Below are maximum shift of a host atom, maximum gap near the Fermi level and defect formation energy for 7 point defects in crystals that contain tin. Every value is a calculated result. The calculations used PBE and were run in Quantum ESPRESSO.

\begin{tabular}{lrrrrr}
\hline
crystal & crystal structure & defect & max. shift of a host atom (Å) & max. gap near the Fermi level (eV) & defect formation energy (eV) \\
\hline
Si14GeSn & P-42m & Ge-on-Si antisite (site 3 of 5), cell of 32 atoms & 0.04 & 0.337 & 0.02 \\
SnO2 & P4\_2/mnm & Sn vacancy, cell of 23 atoms & 0.11 & 0.821 & 11.58 \\
Si3Sn & R3m & Si-on-Sn antisite, cell of 28 atoms & 0.18 & 0.335 & 0.09 \\
Si3GeSn2N8 & Pm & Sn vacancy (site 2 of 2), cell of 27 atoms & 0.19 & 0.718 & 7.20 \\
GeSn3O8 & Immm & O vacancy (site 2 of 3), cell of 23 atoms & 0.58 & 0.889 & 3.69 \\
BaSnO3 & cubic perovskite & O interstitial, cell of 41 atoms & 0.59 & 0.862 & 1.93 \\
SnPb2TeS2 & P3m1 & S interstitial, cell of 25 atoms & 0.95 & 0.264 & 1.37 \\
\hline
\end{tabular}

The maximum shift of a host atom ranges from 0.04 Å for the Ge-on-Si antisite in Si14GeSn to 0.95 Å for the S interstitial in SnPb2TeS2. No clear tendency links the defect formation energy to the maximum shift of a host atom in these data. Averaged over the 3 crystals that contain silicon, the maximum shift of a host atom is 0.14 Å. Averaged over the others, it is 0.56 Å.